The table below lists the density, volume per atom and minimum direct gap of 9 crystals of two elements, calculated with optB88-vdW in CP2K 2026.2. The mean atomic mass is given by the formula alone, so it is not a calculated result.

```
crystal  structure  density (g/cm³)  volume per atom (Å³)  minimum direct gap (eV)  mean atomic mass (u)
KH       rock salt              1.5                  22.1                    3.538                    20
SnCl4         P2/c              3.2                  27.0                    1.871                    52
MgF2        rutile              3.0                  11.4                    6.706                    21
NaH      rock salt              1.4                  13.8                    4.859                    12
SnO2          C2/c              5.0                  16.7                    0.971                    50
LiH      rock salt              0.8                   8.1                    3.350                     4
TiO2      I4_1/amd              3.8                  11.6                    2.373                    27
B6Bi          R-3m              5.9                  10.9                    1.246                    39
BaO      rock salt              5.9                  21.7                    2.110                    77
```

There is a general tendency for the minimum direct gap to fall as the density rises, though not in every case. This does not hold for MgF2 and LiH. Although MgF2 has a higher density, 3.0 g/cm³ against 0.8 g/cm³, its minimum direct gap of 6.706 eV is larger than the 3.350 eV of LiH. The smallest minimum direct gap belongs to SnO2, at 0.971 eV. The largest belongs to MgF2, at 6.706 eV. No uniform trend of the minimum direct gap accompanies the steps down the group in LiH 3.350 eV, NaH 4.859 eV, KH 3.538 eV. For the 3 crystals that contain oxygen, the average minimum direct gap is 1.818 eV. For all the others it is 3.595 eV.